Comparison of crystals that contain vanadium by calculated minimum direct gap and formation energy

For 10 crystals that contain vanadium, the minimum direct gap and formation energy were calculated with PBEsol using ABINIT, and the results are given in the table.

\begin{tabular}{lrr}
\hline
crystal & minimum direct gap (eV) & formation energy (eV/atom) \\
\hline
VAlC2 (P6\_3mc) & 0.8 & 0.19 \\
VGaO4 (P-42\_1m) & 0.9 & -2.08 \\
VAlS4 (I-4) & 1.0 & -0.73 \\
VInO4 (P-42\_1m) & 1.1 & -1.89 \\
VAlO4 (P-42\_1m) & 1.1 & -2.53 \\
Li2VSbO6 (R-3) & 2.0 & -1.96 \\
VAlO4 (I4\_1/a) & 2.1 & -2.49 \\
LuVO4 (I4\_1/a) & 2.6 & -3.04 \\
YVO4 (I4\_1/a) & 2.8 & -3.09 \\
Y2VInO7 (Cm) & 3.2 & -2.79 \\
\hline
\end{tabular}

An inverse relation between formation energy and minimum direct gap is seen: the crystals with a higher formation energy mostly show a smaller minimum direct gap. One deviation is seen for VInO4 compared with VGaO4: the formation energy is higher for VInO4 (−1.89 eV/atom) than for VGaO4 (−2.08 eV/atom), whereas the minimum direct gap of VInO4 (1.1 eV) is larger than that of VGaO4 (0.9 eV). The minimum direct gap is largest for Y2VInO7 (3.2 eV) and smallest for VAlC2 (0.8 eV). The minimum direct gap of VAlO4 (P-42_1m) is 1.1 eV, that of VAlO4 (I4_1/a) is 2.1 eV, although their formation energies are close, at −2.53 eV/atom and −2.49 eV/atom. The 4 crystals that contain aluminium have a mean minimum direct gap of 1.2 eV, compared with 2.1 eV for the remaining crystals.